# Comparing crystals of space group Cmm2 that contain tin by lattice parameter b and mean nearest-neighbour distance

The following table holds results for 6 crystals of space group Cmm2 that contain tin, namely their lattice parameter b and mean nearest-neighbour distance. These were computed with PBEsol in Quantum ESPRESSO 7.5.

\begin{tabular}{lrr}
\hline
crystal & b (Å) & mean nearest-neighbour distance (Å) \\
\hline
Si2GeSnO8 & 6.2775 & 1.817 \\
SiGeSn2O8 & 6.4239 & 1.874 \\
TiSiSn2O8 & 6.4902 & 1.885 \\
Si5Sn2C & 7.7430 & 2.202 \\
Si5GeSn2 & 8.0977 & 2.440 \\
Si5Sn2Pb & 8.3539 & 2.481 \\
\hline
\end{tabular}

Of the crystals in the table, Si5Sn2Pb has the largest lattice parameter b, at 8.3539 Å, and Si2GeSnO8 has the smallest, at 6.2775 Å. If the table is sorted by lattice parameter b, it is also sorted by mean nearest-neighbour distance, with no crystal out of place. The 3 crystals that contain oxygen have a mean lattice parameter b of 6.3972 Å, against 8.0649 Å for the rest.